The table below lists maximum gap near the Fermi level and maximum atomic spin moment for 10 point defects in crystals that contain silicon, all calculated with LAK in VASP. The geometries were taken as relaxed with PBE, a different method from the one used for these results.

| crystal | crystal structure | defect | max. gap near the Fermi level (eV) | max. spin moment of an atom (μB) |
|---|---|---|---|---|
| Si3N4 | P6_3/m | C-doped, cell of 42 atoms | 2.78 | 0.4 |
| TiSiO4 | C2 | 12.5% F | 4.33 | 0.5 |
| Si2PbN4 | I-42d | Al-doped, cell of 28 atoms | 1.37 | 0.1 |
| MgZnSi2O6 | R3 | 25% Ga | 4.70 | 0.1 |
| Si2GeO6 | C2 | Sb-doped, cell of 36 atoms | 2.17 | 0.2 |
| Si2GeN4 | P2_1/m | H interstitial, cell of 29 atoms | 2.13 | 0.2 |
| TiSiC2 | P3m1 | C vacancy (site 1 of 8), cell of 47 atoms | 0.27 | 0.3 |
| SiGeO4 | Cmmm | Si vacancy, cell of 23 atoms | 3.51 | 0.5 |
| SiO2 | R32 | Bi-doped, cell of 27 atoms | 3.27 | 0.2 |
| ZrHfSi2O8 | I-4 | In-doped, cell of 24 atoms | 4.73 | 0.1 |

We could not find any clear link between maximum atomic spin moment and maximum gap near the Fermi level in these results.